## Table of crystals that contain barium with volume per atom and formation energy

Here are 16 crystals that contain barium with their volume per atom and formation energy. These values come from PBE calculations run in VASP. The mean atomic mass isn't a calculated result. It follows directly from the chemical formula.

| crystal | structure | volume per atom (Å³) | formation energy (eV/atom) | mean atomic mass (u) |
|---|---|---|---|---|
| BaTiAl2O6 | P4/mmm | 10.5 | −2.558 | 34 |
| BaSrHfNbO6 | Pmmm | 14.1 | −3.102 | 59 |
| Ba3ZrTi2O9 | Pmm2 | 14.1 | −3.186 | 50 |
| Ba3ZrHf2O9 | P4/mmm | 14.9 | −3.378 | 67 |
| BaSrIrO4 | I4mm | 15.1 | −1.895 | 69 |
| BaPd2P2 | P4/mmm | 21.0 | −0.827 | 82 |
| BaMo2As2 | I4/mmm | 22.4 | −0.504 | 96 |
| Ba2Mn3As4 | I222 | 24.0 | −0.621 | 82 |
| BaSnS3 | Imma | 26.1 | −1.011 | 70 |
| Ba2CrSi3 | Pnma | 26.7 | −0.236 | 68 |
| BaIn4Ge3 | P4/mmm | 27.8 | −0.124 | 102 |
| BaHfBiSb | R3m | 33.6 | −0.602 | 162 |
| BaLa3P3S | P-6m2 | 33.6 | −1.421 | 85 |
| Ba2NdIn | Heusler | 41.4 | 0.089 | 133 |
| BaSrBi | Imm2 | 43.5 | −0.758 | 145 |
| Rb2Ba3Sr3 | R3m | 65.1 | 0.126 | 106 |

In this set, Rb2Ba3Sr3 has the highest formation energy, 0.126 eV/atom, and Ba3ZrHf2O9 the lowest, −3.378 eV/atom. Volume per atom and formation energy broadly move in the same direction in this set: a larger volume per atom tends to come with a higher formation energy. Compare BaLa3P3S with BaMo2As2. Although BaLa3P3S has the larger volume per atom, 33.6 Å³ against 22.4 Å³, its formation energy of −1.421 eV/atom is lower than that of BaMo2As2, −0.504 eV/atom. The volume per atom hardly separates Ba3ZrHf2O9 (14.9 Å³) from BaSrIrO4 (15.1 Å³), but the formation energy does: −3.378 eV/atom for the first and −1.895 eV/atom for the second. The mean formation energy is −2.824 eV/atom for the 5 crystals that contain oxygen and −0.535 eV/atom for all the others. As a rule, PBE overestimates volumes slightly, so the densities come out slightly low.